For this exercise I calculated the volume per atom, maximum atomic spin moment and formation energy of 15 crystals that contain silicon with PBE, running VASP, and collected the results in the table below. I did not calculate the mean atomic mass. It comes directly from the chemical formula.

```
crystal,structure,volume per atom (Å³),mean atomic mass (u),max. spin moment of an atom (μB),formation energy (eV/atom)
MnFeCo3Si3,P-31m,11.76,46.48,2.76,-0.39
Zr3Mn4Si6,I4/mmm,15.20,50.92,1.99,-0.59
LaYMn4Si4,P4/mmm,16.37,55.99,1.90,-0.58
LiFe3Co3SiGe3,R3m,12.35,54.30,1.86,-0.25
Y4Fe9Si3Ge2,R-3m,15.06,60.43,1.76,-0.42
Zr2V3SiPb3,P-62m,19.83,109.44,1.60,0.10
Y2FeSi3,P6_3/mmc,18.55,52.99,1.54,-0.69
Mn2SiGe,P2_1,12.25,52.65,1.17,-0.27
FeCoSiGe,P4mm,11.54,53.87,0.50,-0.21
ZnCu2SiO4,P-3m1,11.13,35.57,0.11,-0.99
V10Si3Ge3,Fmm2,13.52,50.72,0.00,-0.46
Co3AuSi6,R-3m,13.74,54.23,0.00,-0.38
ZrCr4Si2,P4_2/mnm,13.55,50.77,0.00,-0.32
Sc3Ni4Si4,Immm,14.30,43.82,0.00,-0.85
BaCoSi,P2_1/c,25.12,74.78,0.00,-0.14
```

Among the 4 crystals that contain manganese, the maximum atomic spin moment averages 1.95 μB. The remaining crystals average 0.67 μB. Among these crystals, knowing the maximum atomic spin moment tells me little about the mean atomic mass.